A table of distance to the site's neighbours and change in volume per atom for point defects in crystals that contain silicon

Take 16 point defects in crystals that contain silicon. Their distance to the site's neighbours and change in volume per atom were worked out with PET-OMat-S in UPET, and that is what the table shows.

| crystal | crystal structure | defect | mean distance to neighbours (Å) | change in volume (%) |
|---|---|---|---|---|
| HfSiO4 | P-6m2 | N-doped, cell of 36 atoms | 1.68 | 0.516 |
| ThHfSi2O8 | I-4m2 | N-doped, cell of 36 atoms | 1.69 | 0.342 |
| Si5PbC6 | Cm | Ga-doped, cell of 24 atoms | 2.06 | 1.574 |
| Ni2SiO4 | spinel | Bi-doped, cell of 28 atoms | 2.11 | 7.520 |
| Ge2SiN4 | P2_1/m | Bi-doped, cell of 28 atoms | 2.12 | 4.533 |
| La3AgSiS7 | P6_3 | 7.14% P | 2.18 | 0.289 |
| SiC | P6_3mc | 6.25% As | 2.19 | 4.758 |
| Si2GeC | P-4m2 | P-doped, cell of 32 atoms | 2.27 | -0.930 |
| Si5Ge | Imm2 | 20% As | 2.46 | 3.558 |
| SiS2 | I-42d | Li-doped, cell of 24 atoms | 2.57 | 0.231 |
| Si5Ge3 | P3m1 | Sb-doped, cell of 32 atoms | 2.62 | 1.982 |
| PdSi | Pnma | Sb-doped, cell of 32 atoms | 2.74 | 2.515 |
| Si | I4_1/amd | 2.08% In | 2.82 | 1.981 |
| BaSi2 | Pnma | Na-doped, cell of 24 atoms | 2.97 | 0.812 |
| Zr2CoNiSi4 | Pm | 12.5% Hf | 3.03 | -0.204 |
| Ta2Si | I4/mcm | 25% Hf | 3.06 | 3.221 |

Of all the crystals here, the change in volume per atom is largest for Bi-doped Ni2SiO4 (7.520 %) and smallest for P-doped Si2GeC (-0.930 %). Knowing the change in volume per atom of a crystal here doesn't tell you much about its distance to the site's neighbours, since the two aren't related in any obvious way.